### Point defects in crystals that contain sulfur: distance to the site's neighbours, change in volume per atom and substitution energy

Calculations with PET-OMat-S+D3(BJ), run in UPET, provide the distance to the site's neighbours, change in volume per atom and substitution energy of the 10 point defects in crystals that contain sulfur listed below.

```json
[
  {"crystal": "Ga4Se3S", "crystal structure": "P3m1", "defect": "P-doped, cell of 32 atoms", "mean distance to neighbours (Å)": 2.32, "change in volume (%)": -1.3, "substitution energy (eV)": 1.4},
  {"crystal": "Mo4TeSe4S3", "crystal structure": "Cm", "defect": "As-doped, cell of 24 atoms", "mean distance to neighbours (Å)": 2.56, "change in volume (%)": -0.6, "substitution energy (eV)": 1.1},
  {"crystal": "CdS", "crystal structure": "zinc blende", "defect": "Si-doped, cell of 32 atoms", "mean distance to neighbours (Å)": 2.45, "change in volume (%)": -0.2, "substitution energy (eV)": 2.1},
  {"crystal": "WMo3Se5S3", "crystal structure": "P3m1", "defect": "As-doped, cell of 36 atoms", "mean distance to neighbours (Å)": 2.56, "change in volume (%)": -0.1, "substitution energy (eV)": 1.6},
  {"crystal": "Mo2TeSeS2", "crystal structure": "P3m1", "defect": "I-doped, cell of 24 atoms", "mean distance to neighbours (Å)": 2.72, "change in volume (%)": 0.1, "substitution energy (eV)": 0.5},
  {"crystal": "W4SeS7", "crystal structure": "P3m1", "defect": "Nb-doped, cell of 48 atoms", "mean distance to neighbours (Å)": 2.45, "change in volume (%)": 0.3, "substitution energy (eV)": -0.8},
  {"crystal": "Cd2HgTe2S", "crystal structure": "P3m1", "defect": "I-doped, cell of 24 atoms", "mean distance to neighbours (Å)": 3.06, "change in volume (%)": 0.9, "substitution energy (eV)": -0.4},
  {"crystal": "Zr2TeSO2", "crystal structure": "P2_1", "defect": "Br-doped, cell of 24 atoms", "mean distance to neighbours (Å)": 2.77, "change in volume (%)": 1.1, "substitution energy (eV)": 0.6},
  {"crystal": "Hf2Se3S", "crystal structure": "P3m1", "defect": "Bi-doped, cell of 24 atoms", "mean distance to neighbours (Å)": 2.98, "change in volume (%)": 2.3, "substitution energy (eV)": 3.5},
  {"crystal": "GaS", "crystal structure": "P6_3/mmc", "defect": "Sb-doped, cell of 32 atoms", "mean distance to neighbours (Å)": 2.59, "change in volume (%)": 3.0, "substitution energy (eV)": 2.6}
]
```

A larger distance to the site's neighbours is usually accompanied by a larger change in volume per atom in this table. Not every crystal fits. I-doped Cd2HgTe2S has a larger distance to the site's neighbours than Sb-doped GaS (3.06 Å against 2.59 Å), but a smaller change in volume per atom (0.9 % against 3.0 %). Only neutral defects are treated, and the energies assume that atoms are exchanged with the pure elements.